For 10 crystals of space group I-42d, the band gap and mean nearest-neighbour distance were calculated with MS-PBEl using VASP. The results are tabulated below. The mean atomic mass column followed directly from each formula and was not calculated.

<table>
<tr><th>crystal</th><th>band gap (eV)</th><th>mean nearest-neighbour distance (Å)</th><th>mean atomic mass (u)</th></tr>
<tr><td>CdSnAs2</td><td>0.000</td><td>2.6496</td><td>95</td></tr>
<tr><td>MgGeAs2</td><td>1.009</td><td>2.5005</td><td>62</td></tr>
<tr><td>GaAgSe2</td><td>0.506</td><td>2.4975</td><td>84</td></tr>
<tr><td>GaAuSe2</td><td>0.000</td><td>2.4960</td><td>106</td></tr>
<tr><td>LiGaSe2</td><td>2.516</td><td>2.4694</td><td>59</td></tr>
<tr><td>GaCuSe2</td><td>0.272</td><td>2.4229</td><td>73</td></tr>
<tr><td>GaCuS2</td><td>1.012</td><td>2.3076</td><td>49</td></tr>
<tr><td>CuBSe2</td><td>1.694</td><td>2.1644</td><td>58</td></tr>
<tr><td>Hf2GeN4</td><td>1.939</td><td>1.9181</td><td>69</td></tr>
<tr><td>HfGe2N4</td><td>2.722</td><td>1.8881</td><td>54</td></tr>
</table>

CdSnAs2 had the largest mean nearest-neighbour distance, at 2.6496 Å, and HfGe2N4 the smallest, at 1.8881 Å. Crystals with a larger mean nearest-neighbour distance mostly had a smaller band gap. MgGeAs2 (mean nearest-neighbour distance 2.5005 Å, band gap 1.009 eV) and GaAuSe2 (mean nearest-neighbour distance 2.4960 Å, band gap 0.000 eV) did not fit: the crystal with the larger mean nearest-neighbour distance had the larger band gap. Down one group of the periodic table, the mean nearest-neighbour distance changed without a steady trend: GaCuSe2 2.4229 Å, GaAgSe2 2.4975 Å, GaAuSe2 2.4960 Å. With an almost equal mean nearest-neighbour distance, at 2.4960 Å and 2.4694 Å, GaAuSe2 and LiGaSe2 still differed in the band gap, at 0.000 eV and 2.516 eV.